The Debye temperature, volume per atom, formation energy and Poisson's ratio shown for the following 13 crystals that contain molybdenum were obtained by calculation, with PBE as the method and GPAW 26.7.0 as the code.

```
crystal                elastic Debye temperature (K)  volume per atom (Å³)  formation energy (eV/atom)  Poisson's ratio
RuWMo2 (Heusler)                                 355                15.489                       0.193           0.3515
ReMo (CsCl type)                                 383                15.371                       0.101           0.3215
ZrW2Mo (P2/m)                                    313                17.101                       0.074           0.3396
NiMoSi (half-Heusler)                            350                14.674                       0.010           0.3840
WMo (CsCl type)                                  404                15.926                      -0.013           0.2917
TiNiWMo (F-43m)                                  350                14.740                      -0.049           0.3491
TaW2Mo (P4/mmm)                                  354                16.474                      -0.075           0.3047
TaMo3C4 (Pm-3m)                                  624                10.612                      -0.090           0.2777
VMoC2 (P4/mmm)                                   800                 9.783                      -0.185           0.2468
RuMoSi (half-Heusler)                            414                16.298                      -0.230           0.3399
IrMoSi (half-Heusler)                            330                16.709                      -0.272           0.3609
NbMo2B6 (R-3m)                                   766                 8.969                      -0.459           0.2601
Nb2MoB6 (R-3m)                                   819                 9.108                      -0.591           0.2323
```

Of all entries, ZrW2Mo shows the lowest Debye temperature, 313 K, while Nb2MoB6 shows the highest, 819 K. In most cases, a crystal whose Poisson's ratio is higher has a lower Debye temperature. For RuWMo2 and ZrW2Mo, the relation is reversed. The Poisson's ratio of RuWMo2 is higher (0.3515 against 0.3396), but its Debye temperature is higher (355 K against 313 K). RuMoSi and TaW2Mo likewise depart from the pattern. The Poisson's ratio is higher for RuMoSi (0.3399) than for TaW2Mo (0.3047), whereas the Debye temperature is higher for RuMoSi (414 K) than for TaW2Mo (354 K). The mean Debye temperature is 355 K among the 5 crystals that contain tungsten and 561 K among those that do not.